### Computed minimum direct gap, density and mean nearest-neighbour distance for crystals of four elements

For 16 crystals of four elements I calculated minimum direct gap, density and mean nearest-neighbour distance with r2SCAN. The runs were done in GPAW 26.7.0, and the results are in the table. Unlike the other columns, mean atomic mass follows from the formula and was not calculated.

```
crystal     structure  minimum direct gap (eV)  density (g/cm³)  mean atomic mass (u)  mean nearest-neighbour distance (Å)
NaCSN             R3m                     4.74              1.7                    20                               1.6355
ScAl2B5P8          Cm                     0.62              2.8                    25                               2.0787
KMgBiH6          P3m1                     3.29              3.2                    31                               1.9127
LaYAl2O6        P-3m1                     4.39              5.0                    38                               1.9475
SrCaZr2O6      P4/mmm                     4.23              4.8                    41                               2.2258
BaSrTi2O6        P4mm                     2.72              5.5                    42                               2.0833
NaTi2BiO6        P4mm                     2.96              5.6                    42                               1.9505
AlGaCu2S4       P-3m1                     1.31              3.9                    44                               2.2069
Mg2GeSnP4         I-4                     1.90              3.2                    45                               2.4122
CaZr2PbO6      P4/mmm                     3.39              6.2                    53                               2.2230
MgIn4CdS8       F-43m                     2.16              4.4                    61                               2.5386
AlGaIn2As4       Pmm2                     0.75              5.1                    78                               2.5157
SrMgTeSe          R3m                     2.50              4.6                    80                               2.9669
Cd3HgSe2S2       P3m1                     0.68              5.8                    95                               2.5880
In4SbAs2P       I-42m                     0.23              5.4                    95                               2.6165
Cd2HgTe2Se      I-4m2                     0.42              6.4                   127                               2.7563
```

Minimum direct gap and mean atomic mass run against each other here: a larger minimum direct gap mostly comes with a lower mean atomic mass. CaZr2PbO6 goes against this: its minimum direct gap is larger than that of ScAl2B5P8 (3.39 eV against 0.62 eV), yet its mean atomic mass is higher (53 u against 25 u).